## Calculated change in volume per atom and distance to the site's neighbours of point defects in crystals that contain hafnium

Using SevenNet and SevenNet-l3i5, we calculated the change in volume per atom and distance to the site's neighbours for 17 point defects in crystals that contain hafnium, and the table shows the results.

```
crystal     crystal structure                      defect  change in volume (%)  mean distance to neighbours (Å)
Hf2TiMoSi4                 Pm  Al-doped, cell of 32 atoms                   0.8                           2.6740
ZrHf5N6                  P2/m                     8.33% C                   0.6                           2.2679
Hf2SnC               P6_3/mmc                    6.25% Zr                   0.3                           2.3278
Zr3HfO8                  Pmm2                     6.25% N                   0.9                           2.1073
Hf4S7O                     P1                    14.3% Cl                   1.5                           2.6825
HfTi3Si4                   Pm                    12.5% As                   1.0                           2.6448
HfNi2Si2               I4/mmm  Al-doped, cell of 25 atoms                   1.4                           2.4118
Zr2HfN3                 P-3m1   O-doped, cell of 36 atoms                  −0.2                           2.3186
Hf3Ge2                 P4/mbm  Sc-doped, cell of 30 atoms                   0.2                           2.8230
Sr2HfRuO6                I4/m                     16.7% N                   0.9                           1.9981
Zr4Hf3N7                 C2/m   F-doped, cell of 28 atoms                   0.0                           2.3423
HfO2                 P2_12_12                     12.5% N                   0.9                           2.1546
BaSrHfTaO6              F-43m  Sb-doped, cell of 40 atoms                   2.1                           2.2632
Ba3Hf2SnO9              P-3m1   N-doped, cell of 30 atoms                   0.7                           2.1216
HfB2                   P6/mmm  Zr-doped, cell of 24 atoms                   0.5                           2.5340
Zr2HfTiO8                Cmmm   P-doped, cell of 24 atoms                   5.4                           2.4202
Hf3Nb2Al3            P6_3/mcm                    12.5% Sc                   0.7                           2.8133
```

Sc-doped Hf3Ge2 has the largest distance to the site's neighbours in the table, at 2.8230 Å, and Sr2HfRuO6 with 16.7% N the smallest, at 1.9981 Å. In this set, the change in volume per atom does not follow the distance to the site's neighbours in any obvious way.

The 7 crystals that contain oxygen have a mean distance to the site's neighbours of 2.2496 Å, compared with 2.5157 Å for the rest. Although the distance to the site's neighbours of Al-doped HfNi2Si2 (2.4118 Å) is close to that of P-doped Zr2HfTiO8 (2.4202 Å), the two differ clearly in change in volume per atom: 1.4 % for Al-doped HfNi2Si2, 5.4 % for P-doped Zr2HfTiO8.